## Point defects in crystals that contain oxygen and their maximum gap near the Fermi level and maximum atomic spin moment

I ran 9 point defects in crystals that contain oxygen through SIESTA 5.4.2 at the PBEsol level. The table gives their maximum gap near the Fermi level and maximum atomic spin moment. Before these runs, the structures were relaxed with a different method, PBE.

| crystal | crystal structure | defect | max. gap near the Fermi level (eV) | max. spin moment of an atom (μB) |
|---|---|---|---|---|
| ZrHfO4 | Cmmm | Zr vacancy, cell of 23 atoms | 3.565 | 0.75 |
| MgHfTa2O8 | P2 | Ta vacancy (site 1 of 2), cell of 23 atoms | 3.221 | 0.90 |
| ZrHfGe2O8 | I-4 | Nb-doped, cell of 24 atoms | 3.155 | 0.65 |
| Al3GaO6 | Cm | Al vacancy (site 1 of 3), cell of 29 atoms | 3.078 | 0.76 |
| ScGa3O6 | R3 | Ga vacancy (site 3 of 3), cell of 39 atoms | 2.616 | 0.47 |
| Mg2GeSnO6 | R3 | Bi-doped, cell of 40 atoms | 1.309 | 0.17 |
| ZrHf2MoO8 | Amm2 | O vacancy (site 2 of 6), cell of 23 atoms | 1.250 | 1.68 |
| WO3 | P4/nmm | W vacancy, cell of 31 atoms | 0.613 | 2.10 |
| MgCdSn2O6 | R3 | Cu-doped, cell of 40 atoms | 0.499 | 0.59 |

Maximum gap near the Fermi level and maximum atomic spin moment don't seem related here. Neither one tells you much about the other. Cu-doped MgCdSn2O6 has the smallest maximum gap near the Fermi level here, 0.499 eV. At the other end is the Zr vacancy in ZrHfO4, with 3.565 eV. The mean maximum gap near the Fermi level is 2.798 eV for the 4 crystals that contain hafnium. For all others it is 1.623 eV.